The following table contains calculated degree of spin polarisation near the Fermi level, density and net spin moment per atom for 10 crystals of space group P4/mmm that contain palladium. The calculations used PBE as implemented in GPAW.

| crystal | degree of spin polarisation (%) | density (g/cm³) | net moment per atom (μB) |
|---|---|---|---|
| Fe3Pd2Pt | 53.8 | 11.413 | 1.65 |
| NiPd | 77.1 | 10.349 | 0.54 |
| Fe2PdRu | 1.7 | 10.026 | 1.19 |
| Fe2PdRh | 30.4 | 9.745 | 1.70 |
| MnNi6Pd | 50.7 | 9.059 | 0.90 |
| Zn2FePd | 46.6 | 8.900 | 0.56 |
| Fe3Co2Pd | 56.5 | 8.757 | 2.05 |
| Fe5Co2Ni2Pd | 73.5 | 8.536 | 1.89 |
| Co4CuPd | 78.2 | 7.497 | 1.33 |
| Ti4CuPd | 3.4 | 5.441 | 0.28 |

The density is highest for Fe3Pd2Pt, at 11.413 g/cm³, and lowest for Ti4CuPd, at 5.441 g/cm³. The density does not vary in any consistent way with the degree of spin polarisation near the Fermi level among these crystals. The 6 crystals in the table that contain iron differ in mean density from the others: 9.563 g/cm³ compared with 8.086 g/cm³. NiPd and Co4CuPd have nearly the same degree of spin polarisation near the Fermi level (77.1 % and 78.2 %) but clearly different values of density (10.349 g/cm³ and 7.497 g/cm³).